The table lists 9 crystals that contain magnesium together with their minimum direct gap and elastic constant C33. All values were calculated with PBEsol in Quantum ESPRESSO 7.5.

| crystal | structure | minimum direct gap (eV) | C33 (GPa) |
|---|---|---|---|
| MgHgSe2 | R3m | 0.2 | 71.7 |
| MgZn3TeS3 | P3m1 | 0.3 | 115.1 |
| MgCd2Te3 | I-4m2 | 1.1 | 49.8 |
| MgZn2P2 | P-3m1 | 1.3 | 143.1 |
| MgZnSe2 | R3m | 1.6 | 96.8 |
| MgZnSn2O6 | R3 | 2.1 | 219.6 |
| CaMg2N2 | P-3m1 | 2.1 | 173.2 |
| MgBeSe2 | P3m1 | 2.6 | 130.0 |
| Mg3ZnO4 | R-3m | 3.3 | 331.1 |

Compare the columns for elastic constant C33 and minimum direct gap. Where the elastic constant C33 is higher, the minimum direct gap is mostly larger too. Not every pair fits. Compare MgZnSn2O6 (elastic constant C33 219.6 GPa, minimum direct gap 2.1 eV) with MgBeSe2 (elastic constant C33 130.0 GPa, minimum direct gap 2.6 eV). The elastic constant C33 is higher for MgZnSn2O6, and yet the minimum direct gap is smaller. The elastic constant C33 is highest for Mg3ZnO4 (331.1 GPa) and lowest for MgCd2Te3 (49.8 GPa). For the elastic constant C33, a mean of 181.1 GPa holds for the 5 crystals that contain zinc, and a mean of 106.2 GPa for the others.